### Table of density of states near the Fermi level and change in volume per atom for point defects in crystals that contain silicon

The table lists the density of states near the Fermi level and change in volume per atom of 12 point defects in crystals that contain silicon, calculated with PBEsol in VASP 6.6.1.

```
crystal   crystal structure                      defect  DOS within 0.4 eV of the Fermi level (states/eV per atom)  change in volume (%)
NiWSi                  Amm2                    8.33% Au                                                       0.60                   2.0
ZrCo2Si2             I4/mmm  Ga-doped, cell of 25 atoms                                                       0.58                   0.9
YIr2Si2              P4/nmm                    12.5% Zn                                                       0.47                   1.0
WSiC2                   R3m                      25% Fe                                                       0.43                  -2.6
AlMoSi               P3_212  Zn-doped, cell of 27 atoms                                                       0.43                  -0.1
Ba3SrSi8               C2/m  In-doped, cell of 36 atoms                                                       0.35                   1.6
MoSi2C3                P3m1                    6.25% In                                                       0.31                   2.0
TiTaSi4                P2/c                      25% Zr                                                       0.28                   2.1
Be4NiSi               F-43m  Ge-doped, cell of 24 atoms                                                       0.26                   6.7
Pd2SiGe                P4mm  Ga-doped, cell of 32 atoms                                                       0.21                  -0.3
CoNiSi4                R-3m  Cu-doped, cell of 24 atoms                                                       0.20                   1.1
SiGe2Pb                 R3m  Sn-doped, cell of 28 atoms                                                       0.16                  -0.7
```

NiWSi with 8.33% Au has the highest density of states near the Fermi level in the table (0.60 states/eV per atom), and Sn-doped SiGe2Pb has the lowest density of states near the Fermi level (0.16 states/eV per atom). The change in volume per atom does not follow the density of states near the Fermi level in any clear way.